Listed below are 15 films that contain lutetium with their mean nearest-neighbour distance and band gap, calculated in Quantum ESPRESSO 7.5 at the PBE level.

| crystal | crystal structure | film | mean nearest-neighbour distance (Å) | band gap (eV) |
|---|---|---|---|---|
| LuSe(110) | rock salt | 11.9 Å | 2.771 | 0.0 |
| NaLuO2(001) | I4_1/amd | 10.1 Å | 2.192 | 2.9 |
| LuYV2O8(100) | I-4m2 | 7.1 Å | 1.794 | 3.1 |
| Lu2Sc2SO5(001) | – | 12 Å, S at the surface | 2.159 | 1.7 |
| LuTaO4(001) | P2/c | 7.9 Å | 1.938 | 3.2 |
| LaLuO3(11-20) | P3m1 | 3.8 Å | 2.131 | 2.9 |
| LuBi(001) | rock salt | 9.3 Å | 3.048 | 0.0 |
| LuSi2(11-20) | P6/mmm | 8.2 Å | 2.539 | 0.0 |
| LuNbO4(001) | P2/c | 5.2 Å | 1.921 | 3.9 |
| LaLu2Se3(001) | – | 9 Å, Lu at the surface | 2.866 | 0.0 |
| LuScP2(110) | P4/mmm | 5.4 Å | 2.659 | 0.0 |
| Lu2Sc3N5(010) | Immm | 9.2 Å | 2.222 | 0.2 |
| LuScO3(001) | C2/m | 17.6 Å | 2.108 | 3.8 |
| Lu2Sc2SeO5(001) | – | 12 Å, Se at the surface | 2.173 | 0.5 |
| LuN(001) | rock salt | 4.7 Å | 2.208 | 0.8 |

The mean band gap is 2.8 eV among the 8 crystals that contain oxygen and 0.1 eV among the others. As a tendency, the crystals with the larger band gaps have the smaller mean nearest-neighbour distances. LuScO3(001) and LuYV2O8(100) depart from this tendency. The band gap of LuScO3(001) is larger (3.8 eV against 3.1 eV), but its mean nearest-neighbour distance is larger (2.108 Å against 1.794 Å).